### Table of distance to the site's neighbours and change in volume per atom for point defects in crystals that contain antimony

The values in this table are calculated distance to the site's neighbours and change in volume per atom for 12 point defects in crystals that contain antimony, obtained with r2SCAN+rVV10 as implemented in VASP.

| crystal | crystal structure | defect | mean distance to neighbours (Å) | change in volume (%) |
|---|---|---|---|---|
| Sn2Sb2Te5 | R3m | 25% Mg | 2.968 | −2.7 |
| AlGa4In2Sb7 | R3m | 14.3% Se | 2.632 | −1.3 |
| BiSb3Se6 | R3m | Si-doped, cell of 30 atoms | 2.778 | −1.0 |
| GeBiSbSe4 | R3m | Pb-doped, cell of 28 atoms | 2.990 | −0.8 |
| GeSb2Te2Se2 | R3m | S-doped, cell of 28 atoms | 2.971 | −0.6 |
| PbSb2Te4 | R-3m | Cl-doped, cell of 28 atoms | 2.948 | −0.3 |
| Sb2Te3 | R-3m | Hg-doped, cell of 35 atoms | 3.340 | −0.1 |
| AlGa4InSb6 | P3m1 | Hg-doped, cell of 36 atoms | 2.764 | 0.7 |
| CsRbSb2O6 | Fm-3m | 25% Sn | 2.100 | 1.5 |
| Al2Ga3Sb5 | I-4m2 | 20% Bi | 2.717 | 1.6 |
| GaBSb2 | R3m | 25% Sn | 2.738 | 3.6 |
| GeSb2Te4 | R3m | 25% I | 3.341 | 4.2 |

GeSb2Te4 with 25% I has the largest change in volume per atom, 4.2 %, while Sn2Sb2Te5 with 25% Mg has the smallest, −2.7 %. Sorting the crystals by change in volume per atom reveals no clear pattern in the distance to the site's neighbours.